Crystals of space group F-43m that contain oxygen: calculated net spin moment per atom, formation energy and lattice parameter a

Calculations with PBE+U in VASP supply the net spin moment per atom, formation energy and lattice parameter a of the 8 crystals of space group F-43m that contain oxygen gathered in the following table. Only the mean atomic mass was not calculated, since it follows directly from the formula.

| crystal | mean atomic mass (u) | net moment per atom (μB) | formation energy (eV/atom) | a (Å) |
|---|---|---|---|---|
| Cr4CdCoO8 | 36.2 | 0.643 | -2.12 | 8.626 |
| CdCo5O8 | 38.2 | 0.214 | -1.35 | 8.299 |
| MnNi5O8 | 34.0 | 0.929 | -1.17 | 8.335 |
| BeFe5O8 | 29.7 | 1.000 | -1.79 | 8.299 |
| MnNi4GeO8 | 35.0 | 0.786 | -1.52 | 8.350 |
| Mn4ZnFeO8 | 33.5 | 0.857 | -1.89 | 8.608 |
| Mn4ZnAlO8 | 31.4 | 1.214 | -2.15 | 8.546 |
| ZnCr4CoO8 | 32.9 | 0.643 | -2.20 | 8.476 |

Across the table, the net spin moment per atom is largest for Mn4ZnAlO8 (1.214 μB) and smallest for CdCo5O8 (0.214 μB). In general, a larger net spin moment per atom goes with a lower mean atomic mass, though not in every case. For MnNi5O8, the net spin moment per atom of 0.929 μB exceeds the 0.643 μB of ZnCr4CoO8, yet its mean atomic mass is higher, 34.0 u against 32.9 u, contrary to the trend. Averaged over the 3 crystals that contain cobalt, the net spin moment per atom comes to 0.500 μB, while the others average 0.957 μB.